## How point defects in crystals that contain carbon compare in distance to the site's neighbours, density of states near the Fermi level and change in volume per atom

What follows are the calculated distance to the site's neighbours, density of states near the Fermi level and change in volume per atom of 10 point defects in crystals that contain carbon. The method was r2SCAN, and the program was VASP.

```
crystal	crystal structure	defect	mean distance to neighbours (Å)	DOS within 0.4 eV of the Fermi level (states/eV per atom)	change in volume (%)
Cr2GaC	P6_3/mmc	25% N	1.9406	0.90	0.16
TaVC2	P4/mmm	Zr-doped, cell of 32 atoms	2.2146	0.48	1.09
TaMoC2	Imm2	12.5% W	2.2060	0.47	-0.64
NbC	rock salt	Ta-doped, cell of 32 atoms	2.2257	0.35	-0.05
Ta3CN2	Amm2	16.7% Bi	2.4573	0.33	5.49
HfNbAlC	P-3m1	Zr-doped, cell of 32 atoms	2.2707	0.33	0.36
NbSiC2	P3m1	Ga-doped, cell of 36 atoms	2.0926	0.32	0.93
Hf2Nb2CN3	Pm	16.7% O, −0.75% biaxial strain in the (001) plane	2.3339	0.25	0.27
ZrHf4C5	R-3m	20% B	2.4290	0.16	2.30
Y2H2C	P-3m1	N-doped, cell of 30 atoms	2.4968	0.14	-1.62
```

The distance to the site's neighbours spans a range from 1.9406 Å for Cr2GaC with 25% N to 2.4968 Å for N-doped Y2H2C. Look down the table, and a pattern appears. A higher density of states near the Fermi level generally goes with a smaller distance to the site's neighbours. Ta-doped NbC and Ga-doped NbSiC2 break the pattern. The density of states near the Fermi level of Ta-doped NbC, 0.35 states/eV per atom, is higher than the 0.32 states/eV per atom of Ga-doped NbSiC2. Even so, its distance to the site's neighbours is larger: 2.2257 Å against 2.0926 Å.